### Calculated transverse speed of sound and lattice parameter a of crystals with the cubic perovskite structure that contain oxygen

The table lists the calculated transverse speed of sound and lattice parameter a of 6 crystals with the cubic perovskite structure that contain oxygen, obtained at the SevenNet-l3i5 level with SevenNet.

\begin{tabular}{lrr}
\hline
crystal & transverse speed of sound (km/s) & a (Å) \\
\hline
BaNbO3 & 3.465 & 4.154 \\
SrHfO3 & 3.630 & 4.141 \\
MgTiO3 & 4.853 & 3.842 \\
NiBiO3 & 2.732 & 3.804 \\
AlInO3 & 3.738 & 3.716 \\
AlCoO3 & 3.200 & 3.624 \\
\hline
\end{tabular}

Knowing the transverse speed of sound of a crystal here said little about its lattice parameter a.